The table lists 10 crystals that contain lead with their volume per atom, density, density of states near the Fermi level and formation energy, calculated with rSCAN in VASP.

```
crystal   structure  volume per atom (Å³)  density (g/cm³)  DOS within 0.2 eV of the Fermi level (states/eV per atom)  formation energy (eV/atom)
MnCo2Pb     Heusler                  13.9             11.4                                                       0.57                       0.149
SiPb          I-4m2                  24.2              8.1                                                       0.44                       0.616
SiGe2Pb       P-4m2                  26.2              6.0                                                       0.06                       0.221
HgPtPb4        I422                  26.2             12.9                                                       0.38                      -0.059
CdPbP2        P-4m2                  27.0              5.9                                                       0.07                       0.030
Ge3Pb          P3m1                  27.4              6.4                                                       0.15                       0.217
Ge5Sn4Pb        R3m                  29.7              5.8                                                       0.09                       0.111
Ge5SnPb4        I-4                  31.6              6.9                                                       0.11                       0.205
SiSn2Pb         R3m                  33.0              5.9                                                       0.09                       0.224
SiSn2Pb5       P3m1                  37.2              7.3                                                       0.22                       0.260
```

Among these crystals, SiGe2Pb has the lowest density of states near the Fermi level, 0.06 states/eV per atom, while that of MnCo2Pb is highest, 0.57 states/eV per atom. The density of states near the Fermi level and the density tend to rise together: a higher density of states near the Fermi level usually means a higher density.

The tendency does not hold for Ge5Sn4Pb and SiGe2Pb. Although Ge5Sn4Pb has the higher density of states near the Fermi level, 0.09 states/eV per atom compared with 0.06 states/eV per atom, its density of 5.8 g/cm³ is lower than the 6.0 g/cm³ of SiGe2Pb. The 4 crystals that contain germanium have a mean density of states near the Fermi level of 0.10 states/eV per atom, the others one of 0.29 states/eV per atom.